## Table of films that contain arsenic: band gap, electron affinity and ionisation energy

Below, the band gap, electron affinity and ionisation energy of 11 films that contain arsenic are shown. These values were obtained from PBE calculations in GPAW 26.7.0 with local orbitals. The crystal structures were relaxed beforehand with PBEsol. This is a different method.

| crystal | crystal structure | film | band gap (eV) | electron affinity (eV) | ionisation energy (eV) |
|---|---|---|---|---|---|
| Cd2AsI(11-20) | R3m | 4.5 Å | 2.2 | 3.16 | 5.404 |
| Al3SbAs2(100) | Imm2 | 4.1 Å | 1.8 | 3.49 | 5.272 |
| Ga2AsP(11-20) | P3m1 | 9.8 Å | 1.4 | 3.74 | 5.170 |
| In3SbAs2(11-20) | P3m1 | 8.8 Å | 0.9 | 3.77 | 4.644 |
| Ga3As2P(100) | Imm2 | 7.9 Å | 1.1 | 3.90 | 5.011 |
| Ga2SbAs(11-20) | R3m | 10.4 Å | 0.5 | 4.00 | 4.539 |
| CdSnAs2(110) | I-42d | 4.3 Å | 1.1 | 4.03 | 5.152 |
| Al2GaAsP2(010) | Imm2 | 11.7 Å | 1.1 | 4.17 | 5.226 |
| CdGeAsP(11-20) | R3m | 4.1 Å | 1.2 | 4.19 | 5.363 |
| GaInAsN(11-20) | P3m1 | 7.5 Å | 0.6 | 4.36 | 5.000 |
| Al3Ga2As2P3(010) | Cm | 5.9 Å | 0.4 | 4.97 | 5.335 |

Of all entries, the electron affinity of Al3Ga2As2P3(010) is largest (4.97 eV). That of Cd2AsI(11-20) is smallest (3.16 eV). A tendency is seen between electron affinity and band gap. Where the electron affinity is larger, the band gap is mostly smaller. CdGeAsP(11-20) is an exception. Its electron affinity is larger than that of In3SbAs2(11-20) (4.19 eV against 3.77 eV). Yet its band gap, 1.2 eV, is larger than that of In3SbAs2(11-20), 0.9 eV. If only the 6 crystals that contain gallium are taken, the mean electron affinity is 4.19 eV. For the others, the mean is 3.73 eV.